Band gaps for crystals that contain scandium

The data cover 13 crystals that contain scandium. Their band gaps were computed in FLEUR MaX-R8.1 at the PW91 level. These calculations start from structures relaxed with PBEsol. The mean atomic mass follows directly from the formula of each crystal.

```
crystal     structure  band gap (eV)  mean atomic mass (u)
ScAl2N3         I-4m2            2.5                    23
ScF3        ReO3 type            6.3                    25
LiScS2           R-3m            1.4                    29
ScGaO3       P6_3/mmc            2.9                    33
ScAlGaInO6         R3            3.2                    35
ScGaN2          P-4m2            2.0                    36
Sc6AlGaC2      P4/mmm            0.0                    39
LaSc4InN6        C2/m            0.9                    43
Y3Sc2InN6        P2/m            0.6                    46
ScIn3N4          P3m1            0.6                    56
Sc2AlAs3        P-6m2            0.0                    57
ScAs        rock salt            0.0                    60
MgScSe2I         P2/m            1.1                    71
```

A larger band gap tends to go with a lower mean atomic mass. The rule does not hold for every pair. MgScSe2I and Sc6AlGaC2 form an exception. The band gap of MgScSe2I is 1.1 eV, against 0.0 eV for Sc6AlGaC2. The mean atomic mass of MgScSe2I is 71 u, which is higher than the 39 u of Sc6AlGaC2.